## Maximum gap near the Fermi level and distance to the site's neighbours of point defects in crystals that contain antimony from calculation

This table gives the maximum gap near the Fermi level and distance to the site's neighbours of 9 point defects in crystals that contain antimony. Every value was computed with PBE+D3(BJ) using VASP.

| crystal | crystal structure | defect | max. gap near the Fermi level (eV) | mean distance to neighbours (Å) |
|---|---|---|---|---|
| BiSb3Te2Se4 | Pm | Si-doped, cell of 30 atoms | 0.242 | 2.441 |
| SbSI | Pnma | Sn-doped, cell of 24 atoms | 1.235 | 2.667 |
| BiSbTe2S | R3m | 25% Pb | 0.494 | 2.851 |
| Sb2Se3 | Pnma | Br-doped, cell of 40 atoms | 0.786 | 2.924 |
| Sb2Te3 | R-3m | 12.5% Mg | 0.311 | 2.960 |
| BiSbSe3 | Pnma | 25% Sn | 0.513 | 2.989 |
| SbSeI | Pnma | 25% Pb | 1.214 | 3.117 |
| Sb2TeSe2 | R3m | 14.3% I, −1% biaxial strain in the (0001) plane | 0.392 | 3.159 |
| Bi2Sb2Te5Se | R3m | 16.7% Pb | 0.236 | 3.174 |

Between distance to the site's neighbours and maximum gap near the Fermi level, the table shows no evident link.